Using the unnamed code at the PBEsol level, I obtained the outward shift of the neighbours and density of states near the Fermi level of 12 magnesium vacancies in crystals that contain magnesium, as listed below.

| crystal | crystal structure | defect | mean outward shift of neighbours (Å) | DOS within 0.4 eV of the Fermi level (states/eV per atom) |
|---|---|---|---|---|
| Mg2BiO4 | spinel | Mg vacancy, cell of 27 atoms | 0.21 | 0.19 |
| Li2Mg2BiAs | Pmm2 | Mg vacancy (3-fold site), cell of 35 atoms | 0.11 | 0.18 |
| LaMg7 | P4/mmm | Mg vacancy (site 2 of 4), +2% biaxial strain in the (001) plane, cell of 63 atoms | 0.00 | 0.57 |
| CaMg2 | P6_3/mmc | Mg vacancy (12-fold site), cell of 35 atoms | 0.00 | 0.67 |
| Mg14GaMo | Amm2 | Mg vacancy (site 4 of 7), cell of 31 atoms | -0.02 | 0.55 |
| La6MgAl | P4/mmm | Mg vacancy, cell of 31 atoms | -0.02 | 1.34 |
| Mg2Ga3Ru | R-3m | Mg vacancy, cell of 23 atoms | -0.02 | 0.42 |
| CaMg14Nb | P-6m2 | Mg vacancy (next to 2 Ca and 10 Mg), cell of 47 atoms | -0.03 | 0.59 |
| LiMg7 | P-6m2 | Mg vacancy (site 2 of 3), +0.5% biaxial strain in the (0001) plane, cell of 47 atoms | -0.03 | 0.41 |
| K2Mg3Ga3 | R3m | Mg vacancy (next to 4 Ga and 4 K), cell of 31 atoms | -0.13 | 0.33 |
| YMgAg | P-62m | Mg vacancy (9-fold site), cell of 26 atoms | -0.25 | 0.91 |
| Mg4Pd3 | R-3 | Mg vacancy (next to 2 Mg and 6 Pd), cell of 27 atoms | -0.31 | 0.40 |

The density of states near the Fermi level and the outward shift of the neighbours do not appear to be related in any clear way here.